## Computed maximum zone-centre phonon frequency without LO shift and longitudinal speed of sound of crystals of three elements

The following table holds the maximum zone-centre phonon frequency without LO shift and longitudinal speed of sound of 18 crystals of three elements. Each value was obtained from a MACE-MPA-0 calculation in MACE.

| crystal | structure | max. phonon at Γ, no LO shift (cm⁻¹) | longitudinal speed of sound (km/s) |
|---|---|---|---|
| La2Ag3Pt3 | Amm2 | 138 | 3.00 |
| Cu2SnBi | P-6m2 | 185 | 3.18 |
| Ta3NbRu4 | Pmmm | 204 | 4.74 |
| La2PN | P4/mmm | 245 | 5.18 |
| CdHg4S5 | I-4m2 | 251 | 3.23 |
| Ti3V2Ge3 | P6_3/mcm | 280 | 6.37 |
| AlCd2Cu5 | I4/mmm | 285 | 4.35 |
| Al3CoRh | P3m1 | 327 | 6.57 |
| AlInS3 | R32 | 337 | 5.57 |
| Ni3IrSi8 | Cmmm | 355 | 6.11 |
| NiIr3Si8 | Pmmm | 363 | 5.34 |
| Si3Sn3Pb4 | Cm | 374 | 2.89 |
| ZnBeS2 | P-4m2 | 512 | 6.44 |
| WMoN2 | P3m1 | 539 | 5.02 |
| Y2ScN3 | P-3m1 | 582 | 8.10 |
| VGaC2 | R3m | 628 | 6.98 |
| Hf3Nb2O10 | I4/mmm | 661 | 6.64 |
| MgTiO3 | C2/m | 813 | 7.37 |

The maximum zone-centre phonon frequency without LO shift is highest for MgTiO3 (813 cm⁻¹). It is lowest for La2Ag3Pt3 (138 cm⁻¹). The maximum zone-centre phonon frequency without LO shift broadly follows the longitudinal speed of sound.

La2PN and Si3Sn3Pb4 form an exception. The longitudinal speed of sound of La2PN (5.18 km/s) is higher than that of Si3Sn3Pb4 (2.89 km/s). Even so, the maximum zone-centre phonon frequency without LO shift of La2PN (245 cm⁻¹) is lower than that of Si3Sn3Pb4 (374 cm⁻¹). Al3CoRh and Hf3Nb2O10 match closely in longitudinal speed of sound, at 6.57 km/s and 6.64 km/s respectively. Their maximum zone-centre phonon frequencies without LO shift, 327 cm⁻¹ and 661 cm⁻¹, do not.